**Young's modulus, mean nearest-neighbour distance and Debye temperature of crystals that contain hafnium**

The table lists the Young's modulus, mean nearest-neighbour distance and Debye temperature of 13 crystals that contain hafnium, calculated with SevenNet-l3i5 in SevenNet. The column of mean atomic mass is derived from the formula of each crystal rather than calculated.

| crystal | structure | Young's modulus (GPa) | mean nearest-neighbour distance (Å) | elastic Debye temperature (K) | mean atomic mass (u) |
|---|---|---|---|---|---|
| Zr2Hf4C3N3 | Pm | 345 | 2.2762 | 507.0 | 81.2 |
| Hf2SN2 | P6_3/mmc | 167 | 2.2571 | 349.7 | 83.4 |
| HfO2 | fluorite | 291 | 2.1979 | 484.0 | 70.2 |
| Y2ZrHfO7 | Imma | 225 | 2.1381 | 522.2 | 50.9 |
| La2Hf2O7 | Cmc2_1 | 144 | 2.1218 | 366.4 | 67.9 |
| Hf3Ti5N8 | P4mm | 322 | 2.1192 | 573.0 | 55.4 |
| ZrHf2SnO8 | Cmmm | 232 | 2.0979 | 489.5 | 57.9 |
| Mg4ZrHfO8 | C2/m | 157 | 2.0547 | 512.6 | 35.4 |
| Mg2HfGeO6 | R3 | 197 | 1.9767 | 535.0 | 39.6 |
| Hf2GeSnO8 | P2 | 189 | 1.9750 | 438.5 | 56.4 |
| ZrHfGe2O8 | P-1 | 256 | 1.9410 | 572.5 | 45.2 |
| Hf2SiSnO8 | Immm | 253 | 1.9235 | 528.2 | 52.6 |
| ZrHfSiGeO8 | I-4 | 229 | 1.8010 | 550.7 | 41.5 |

A higher mean atomic mass usually goes together with a lower Debye temperature in this table. The trend is broken by Hf3Ti5N8 and Mg4ZrHfO8. With 55.4 u, Hf3Ti5N8 has a higher mean atomic mass than Mg4ZrHfO8 with 35.4 u, but the Debye temperature of Hf3Ti5N8 (573.0 K) is higher than that of Mg4ZrHfO8 (512.6 K). The same kind of exception occurs for Zr2Hf4C3N3 and Hf2GeSnO8. Although Zr2Hf4C3N3 has the higher mean atomic mass of the two (81.2 u against 56.4 u), its Debye temperature is higher: 507.0 K against 438.5 K. The Debye temperature ranges from 349.7 K for Hf2SN2 to 573.0 K for Hf3Ti5N8. For Hf3Ti5N8 and Hf2GeSnO8, the mean atomic mass is nearly the same (55.4 u, 56.4 u), whereas the Debye temperature is 573.0 K for Hf3Ti5N8 and 438.5 K for Hf2GeSnO8.